Computed Poisson's ratio, Debye temperature and mean nearest-neighbour distance of crystals of space group Pm

Calculations with SevenNet-l3i5+D3(BJ) in SevenNet gave Poisson's ratio, Debye temperature and mean nearest-neighbour distance for 15 crystals of space group Pm. The table collects the results. The column of mean atomic mass needs no calculation. The formula fixes it.

```
crystal     Poisson's ratio  mean atomic mass (u)  elastic Debye temperature (K)  mean nearest-neighbour distance (Å)
Si2GeSnO8              0.26                 31.29                            792                                1.839
Lu3YO6                 0.36                 70.98                            323                                2.208
La3YO6                 0.39                 60.16                            273                                2.348
HfSi4GeN8              0.38                 33.97                            475                                1.760
ZrHfSiGeO8             0.29                 41.54                            617                                1.911
LaLu2YO6               0.35                 67.38                            335                                2.232
MgZn2CdO4              0.38                 41.43                            351                                2.006
Gd3YSc4O12             0.30                 46.62                            500                                2.126
Li2C2SN2O              0.31                 14.25                            332                                1.454
GdY3Sc4O12             0.30                 39.79                            542                                2.122
Ag2C2SN2O              0.33                 39.48                            161                                1.486
Si4GeSnN8              0.30                 29.70                            620                                1.764
Mg4ZnCdO6              0.28                 30.92                            615                                2.119
ZnHg5S6                0.40                105.06                            156                                2.480
AlGaIn6N8              0.32                 56.11                            404                                2.064
```

The Poisson's ratio is highest for ZnHg5S6 (0.40). It is lowest for Si2GeSnO8 (0.26). Crystals with a higher Poisson's ratio mostly have a lower Debye temperature. The rule has exceptions. One exception is HfSi4GeN8. Its Poisson's ratio of 0.38 exceeds the 0.31 of Li2C2SN2O. Its Debye temperature, 475 K, is nevertheless higher than the 332 K of Li2C2SN2O.